We calculated the elastic constant C13, Young's modulus and elastic constant C12 for 17 crystals that contain fluorine with SevenNet-l3i5 in SevenNet. The results are given in the table.

```
crystal               C13 (GPa)  Young's modulus (GPa)  C12 (GPa)
ZnCd2F6 (P-3m1)           85.85                   53.2      79.57
LiNb4O5F (P4/mmm)         70.17                  131.5      99.77
SrCa2F6 (P-3m1)           56.81                   87.5      53.46
Sr2Ti2P2OF2 (I4/mmm)      47.50                   98.3      52.86
BaPbF4 (R-3m)             46.16                   63.4      47.68
Sr2Cu2SeSF2 (P4mm)        44.64                   69.3      30.27
RbKMg2F6 (P4/mmm)         39.02                  102.4      39.66
Sr2Li2SeSF2 (P4mm)        34.68                   72.6      22.49
Li3AgH4F8 (R-3m)          30.92                   32.7      25.45
TaNbO4F2 (P4/mmm)         29.07                  211.4     223.67
CsBiF4 (R-3m)             25.38                   42.0      45.01
RbBiF4 (R-3m)             22.83                   48.2      42.85
K2Na3F5 (R-3m)            21.95                   52.8      21.26
KBiF4 (R-3m)              21.06                   53.2      40.82
Sr2AsF (P4/mmm)           16.77                   54.6      36.81
NbSF2 (P4/mmm)            16.63                  103.1       2.28
NbSeF2 (P4/mmm)           15.64                  105.3       5.97
```

At one end of the range stood TaNbO4F2, with a Young's modulus of 211.4 GPa, the highest Young's modulus in the table. At the other end stood Li3AgH4F8, with 32.7 GPa. Comparing the columns for elastic constant C12 and Young's modulus revealed no clear tendency in either direction.

The series KBiF4 53.2 GPa, RbBiF4 48.2 GPa, CsBiF4 42.0 GPa replaced a single element by the next one down its group, and each replacement lowered the Young's modulus. We split the table into the 3 crystals that contain oxygen and the others. The mean Young's modulus was 147.1 GPa for the first group and 67.2 GPa for the second.